# Lattice parameter a and minimum optical phonon frequency of crystals of space group P-4m2 that contain phosphorus

The lattice parameter a and minimum optical phonon frequency shown here for 12 crystals of space group P-4m2 that contain phosphorus were not measured but calculated, with PBE as implemented in CP2K 2026.2.

```
crystal	a (Å)	min. optical phonon at Γ (cm⁻¹)
RbCaInP2	4.70	41.3
In2SbP	4.46	49.6
Al2Ga2Sb3P	4.28	-158.9
Al3GaSb2P2	4.16	-151.6
YGaP2	4.12	-121.2
GaInP2	4.05	-84.7
AlInP2	4.05	104.0
Sb2AsP	3.99	28.7
Al2AsP	3.98	122.8
Al4AsP3	3.94	97.6
InBP2	3.60	119.9
AlBP2	3.49	195.5
```

Of the crystals in the table, RbCaInP2 had the largest lattice parameter a, at 4.70 Å, and AlBP2 the smallest, at 3.49 Å. In most cases, a higher minimum optical phonon frequency was accompanied by a smaller lattice parameter a. A comparison of RbCaInP2 and Al3GaSb2P2 gave a contrary result: RbCaInP2 had a higher minimum optical phonon frequency (41.3 cm⁻¹, against -151.6 cm⁻¹ for Al3GaSb2P2), but its lattice parameter a was larger (4.70 Å, against 4.16 Å).

Where a frequency in the table appeared as a negative number, it stood for an imaginary frequency, and the structure was therefore not stable in that form.